### Computed values of work function, density of states near the Fermi level and net spin moment per atom for films with (110) faces

Listed below are the work function, density of states near the Fermi level and net spin moment per atom of 9 films with (110) faces. None of the values is taken from experiment: each was calculated with r2SCAN, with VASP 6.6.1 used for the runs.

| crystal | crystal structure | film | work function (eV) | DOS within 0.2 eV of the Fermi level (states/eV per atom) | net moment per atom (μB) |
|---|---|---|---|---|---|
| GaFe(110) | CsCl type | 8.1 Å | 4.58 | 0.555 | 1.3 |
| TiAlAg2(110) | P4/mmm | 8.4 Å | 4.27 | 0.610 | 0.4 |
| MnRhSb(110) | half-Heusler | 8.5 Å | 4.41 | 0.573 | 1.4 |
| MnPt(110) | P4/mmm | 10.1 Å | 4.54 | 0.511 | 2.3 |
| Ba2FeBiO6(110) | Fm-3m | 11.7 Å | 4.80 | 0.048 | 0.3 |
| VO2(110) | rutile | 12.8 Å | 5.74 | 0.291 | 0.3 |
| Al5Fe3(110) | P4/mmm | 4.1 Å | 4.42 | 0.467 | 0.8 |
| Ta5CoMo4(110) | P4/mmm | 6.8 Å | 4.75 | 0.894 | 0.1 |
| TaAlCo2(110) | Heusler | 8.3 Å | 4.64 | 0.563 | 0.3 |

- The net spin moment per atom ranges from 0.1 μB for Ta5CoMo4(110) to 2.3 μB for MnPt(110).
- The work function and the net spin moment per atom are seen to move in opposite directions in most cases, so that crystals with a larger work function tend to show a smaller net spin moment per atom.
- The trend does not hold for MnPt(110) and TiAlAg2(110): although MnPt(110) has the larger work function of the two (4.54 eV against 4.27 eV), its net spin moment per atom of 2.3 μB is larger than the 0.4 μB of TiAlAg2(110).